# Maximum atomic spin moment and gap between filled and empty levels calculated for point defects in crystals that contain aluminium

This table reports the maximum atomic spin moment and gap between filled and empty levels of 12 point defects in crystals that contain aluminium, calculated with PBE+D3(BJ) using SIESTA 5.4.2. Prior to computing the properties, each structure was relaxed with PBE.

| crystal | crystal structure | defect | max. spin moment of an atom (μB) | gap between filled and empty levels (eV) |
|---|---|---|---|---|
| Al2O3 | C2/m | 8.33% Ge | 0.33 | 0.00 |
| AlInS3 | R32 | Zn-doped, cell of 30 atoms | 0.12 | 0.00 |
| AlF3 | Cmcm | Al vacancy (site 2 of 2), cell of 23 atoms | 0.50 | 0.00 |
| AlInO3 | R3c | Al vacancy, cell of 39 atoms | 0.36 | 0.00 |
| AlGa3O6 | Cm | Ga vacancy (site 1 of 3), cell of 29 atoms | 0.49 | 0.00 |
| MgZnAl4O8 | F-43m | Al vacancy, cell of 27 atoms | 0.44 | 0.00 |
| Al4GaN5 | C2/m | N interstitial, cell of 31 atoms | 0.28 | 0.02 |
| Al2Ga3InN6 | P3m1 | Ga vacancy (site 2 of 3), cell of 35 atoms | 0.72 | 0.03 |
| AlGaIn2N4 | Pm | Ga vacancy, cell of 31 atoms | 0.58 | 0.07 |
| GaAlN2 | Cm | Al vacancy (site 1 of 3), cell of 35 atoms | 0.57 | 0.15 |
| AlGaInN3 | P3m1 | N interstitial, cell of 37 atoms | 0.52 | 0.43 |
| AlGaO3 | Cm | N-doped, cell of 30 atoms | 0.80 | 1.52 |

- There is a general tendency for the gap between filled and empty levels to be larger where the maximum atomic spin moment is larger.
- Compared with the N interstitial in Al4GaN5, the Al vacancy in AlF3 has a larger maximum atomic spin moment (0.50 μB vs. 0.28 μB) and still a smaller gap between filled and empty levels (0.00 eV vs. 0.02 eV), contrary to the trend.
- Among these crystals, N-doped AlGaO3 has the largest maximum atomic spin moment, 0.80 μB, and Zn-doped AlInS3 the smallest maximum atomic spin moment, 0.12 μB.
- On average, crystals that contain gallium (7 of them) show a maximum atomic spin moment of 0.57 μB, and the others one of 0.35 μB.